Calculations with PBE in the unnamed plane-wave code give the Fermi velocity and mean nearest-neighbour distance of the 11 crystals of two elements shown in the table.

| crystal | structure | mean Fermi velocity (×10⁵ m/s) | mean nearest-neighbour distance (Å) |
|---|---|---|---|
| FeS | NiAs type | 2.5 | 2.3065 |
| MoP | NiAs type | 5.8 | 2.4637 |
| Fe2Ni | I4/mmm | 3.6 | 2.4891 |
| Ni3Pt | R-3m | 2.7 | 2.5095 |
| MnAs | NiAs type | 3.5 | 2.5242 |
| MoAs | NiAs type | 5.0 | 2.5643 |
| TiAs | rock salt | 4.3 | 2.5947 |
| RhIr3 | C2/m | 5.4 | 2.7160 |
| CdAs | NiAs type | 7.6 | 2.8673 |
| Cd2Bi | P-6m2 | 9.3 | 3.1543 |
| GaSn | R-3m | 13.0 | 3.1727 |

The Fermi velocity and the mean nearest-neighbour distance tend to rise together: where the Fermi velocity is higher, the mean nearest-neighbour distance is usually larger too. Compare MoP and MnAs: the Fermi velocity is 5.8 ×10⁵ m/s for MoP and 3.5 ×10⁵ m/s for MnAs, so MoP has the higher Fermi velocity. Its mean nearest-neighbour distance, however, is smaller: 2.4637 Å against 2.5242 Å. The Fermi velocity is highest for GaSn and lowest for FeS, at 13.0 ×10⁵ m/s and 2.5 ×10⁵ m/s respectively.